In the table, 9 crystals that contain fluorine are listed together with their volume per atom, band gap and density, obtained from MS2 calculations performed in VASP. The mean atomic mass listed for each crystal is fixed by its formula rather than computed.

```
crystal         structure  volume per atom (Å³)  mean atomic mass (u)  band gap (eV)  density (g/cm³)
SnF2             fluorite                16.092                 52.24           3.19             5.39
ScF3            ReO3 type                16.638                 25.49           6.85             2.54
KF              rock salt                19.078                 29.05           6.55             2.53
CdF2             fluorite                13.181                 50.14           3.29             6.32
CsCdF3   cubic perovskite                18.093                 60.46           3.63             5.55
RbF             rock salt                22.656                 52.23           6.13             3.83
AgF             rock salt                14.813                 63.43           0.00             7.11
SrF2             fluorite                16.309                 41.87           7.25             4.26
PbF2             fluorite                16.655                 81.73           4.43             8.15
```

Of the crystals listed, SrF2 has the largest band gap, 7.25 eV, and AgF has the smallest band gap, 0.00 eV. When the crystals are compared in pairs, the one with the higher mean atomic mass usually has the smaller band gap. Compare PbF2 and SnF2: the mean atomic mass is higher for PbF2 (81.73 u against 52.24 u), whereas the band gap of PbF2 is larger (4.43 eV against 3.19 eV). This does not follow the tendency. The mean atomic mass hardly distinguishes SnF2 from RbF, at 52.24 u and 52.23 u, whereas their band gaps differ markedly, 3.19 eV against 6.13 eV.